Calculated mean nearest-neighbour distance and surface energy for 8 films that contain antimony are tabulated here. Method: MACE-MPA-0, program: MACE 0.3.16.

```
crystal,crystal structure,film,mean nearest-neighbour distance (Å),surface energy (J/m²)
HfNi2Sb(10-10),P6_3/mmc,7.2 Å,2.4828,1.8
VFeSb(110),half-Heusler,8.2 Å,2.3722,1.3
NiSb2(010),Pnnm,6.4 Å,2.5239,0.6
AlGa3SbAs3(010),Cm,10.2 Å,2.4880,0.5
Ga3SbAs2(100),I-4m2,8.2 Å,2.5065,0.5
SbAs(11-20),R3m,18.3 Å,2.6816,0.5
Ga5Sb3As2(11-20),R3m,8.4 Å,2.5637,0.4
SrAl2InSb(11-20),P3m1,9.0 Å,2.8868,0.4
```

A similar mean nearest-neighbour distance does not ensure a similar surface energy: HfNi2Sb(10-10) and AlGa3SbAs3(010) have 2.4828 Å and 2.4880 Å, yet 1.8 J/m² and 0.5 J/m². In most cases a larger mean nearest-neighbour distance comes with a lower surface energy. Not every pair follows this. For NiSb2(010) the mean nearest-neighbour distance is 2.5239 Å, for AlGa3SbAs3(010) it is 2.4880 Å, yet the surface energy of NiSb2(010), at 0.6 J/m², is higher than the 0.5 J/m² of AlGa3SbAs3(010). The mean surface energy is 0.5 J/m² among the 4 crystals that contain arsenic and 1.0 J/m² among the rest.